Calculated change in volume per atom and distance to the site's neighbours, antimony-doped crystals

The change in volume per atom and distance to the site's neighbours given here for 8 antimony-doped crystals came from SevenNet-0+D3(BJ) calculations run in SevenNet 0.13.0.

```
crystal    crystal structure                      defect  change in volume (%)  mean distance to neighbours (Å)
SiO2                    Fddd  Sb-doped, cell of 36 atoms                   2.3                            1.985
SnSe2              CdI2 type  Sb-doped, cell of 27 atoms                   0.1                            2.776
GeC                   P6_3mc  Sb-doped, cell of 36 atoms                   1.9                            2.108
In4TeSe2S               P3m1  Sb-doped, cell of 32 atoms                   0.1                            2.793
InCuTe2                I-42d  Sb-doped, cell of 32 atoms                  −0.1                            2.659
WSeS                    C2/m  Sb-doped, cell of 24 atoms                   1.4                            2.708
Bi2Te2S                 R-3m  Sb-doped, cell of 35 atoms                  −0.4                            2.984
Ge3N4                 P6_3/m  Sb-doped, cell of 28 atoms                   2.4                            2.014
```

The change in volume per atom ranged from −0.4 % for Sb-doped Bi2Te2S to 2.4 % for Sb-doped Ge3N4. In most pairs of crystals, the one with the larger distance to the site's neighbours had the smaller change in volume per atom. An example that did not follow was Sb-doped SnSe2 against Sb-doped InCuTe2. The distance to the site's neighbours was 2.776 Å for Sb-doped SnSe2 and 2.659 Å for Sb-doped InCuTe2, yet the change in volume per atom of Sb-doped SnSe2 (0.1 %) was larger than that of Sb-doped InCuTe2 (−0.1 %).